### Summary of work function, surface energy and density of states near the Fermi level for films with (10-10) faces

Listed below are 12 films with (10-10) faces together with their work function, surface energy and density of states near the Fermi level. Each value comes from a calculation with PBEsol in VASP 6.6.1.

```
crystal          crystal structure    film  work function (eV)  surface energy (J/m²)  DOS within 0.2 eV of the Fermi level (states/eV per atom)
In(10-10)                      hcp   5.8 Å                 4.1                    0.4                                                      0.521
CoNiS2(10-10)                P-3m1  11.6 Å                 5.3                    0.6                                                      0.856
ZnAu(10-10)              NiAs type   3.4 Å                 4.3                    0.7                                                      0.369
CoAg(10-10)              NiAs type   9.2 Å                 4.8                    1.0                                                      1.047
Mg2PtSi(10-10)            P6_3/mmc   3.7 Å                 3.4                    1.4                                                      0.490
Pd2Ge(10-10)                 P-62m   5.8 Å                 4.7                    1.6                                                      0.337
PdPtSi(10-10)                P-62m  11.1 Å                 4.9                    1.8                                                      0.262
CuPt(10-10)                   R-3m   6.2 Å                 5.3                    2.2                                                      0.825
Ti3Be2Ga(10-10)              P-3m1   3.7 Å                 3.7                    2.4                                                      1.218
Co3IrRu2(10-10)              P-3m1   4.5 Å                 4.7                    2.9                                                      1.441
Zr3C2N(10-10)                P-31m   9.7 Å                 3.3                    2.9                                                      0.437
V2WC3(10-10)                 P-62c   8.5 Å                 4.1                    3.2                                                      0.514
```

Knowing the work function of a crystal in this table says little about its density of states near the Fermi level.